## The volume per atom and bulk modulus of crystals of three elements

Using UPET 0.3.1 with PET-OMAD-S, the volume per atom and bulk modulus were computed for 11 crystals of three elements. The table below summarises the results. The mean atomic mass did not come from the calculations. It was obtained directly from the formula of each crystal.

\begin{tabular}{lrrrr}
\hline
crystal & structure & volume per atom (Å³) & bulk modulus (GPa) & mean atomic mass (u) \\
\hline
Sc2GeTe4 & Cmme & 27.936 & 47.94 & 96.1 \\
GeSn2Se4 & C2/m & 25.190 & 44.48 & 89.4 \\
SrPd2Si2 & I4/mmm & 18.063 & 95.36 & 71.3 \\
Al3As2N & I-4m2 & 17.753 & 91.40 & 40.8 \\
NbFeSb & half-Heusler & 17.048 & 153.18 & 90.2 \\
ScTi6Mo & P-6m2 & 16.973 & 120.81 & 53.5 \\
Ta3P2C & R32 & 14.145 & 230.10 & 102.8 \\
Al4Ru3Os & Im-3m & 13.220 & 213.24 & 75.2 \\
Cu6RhIr & P-6m2 & 12.028 & 191.13 & 84.6 \\
HfWO4 & Pmmm & 11.789 & 244.24 & 71.1 \\
HfNb7N8 & Pmmm & 10.602 & 310.81 & 58.8 \\
\hline
\end{tabular}

Crystals with a higher bulk modulus tended to have a smaller volume per atom. One exception was Ta3P2C, whose bulk modulus of 230.10 GPa was higher than the 191.13 GPa of Cu6RhIr, while its volume per atom, 14.145 Å³, was larger than that of Cu6RhIr, 12.028 Å³. The highest bulk modulus in the table was that of HfNb7N8 (310.81 GPa), and the lowest was that of GeSn2Se4 (44.48 GPa).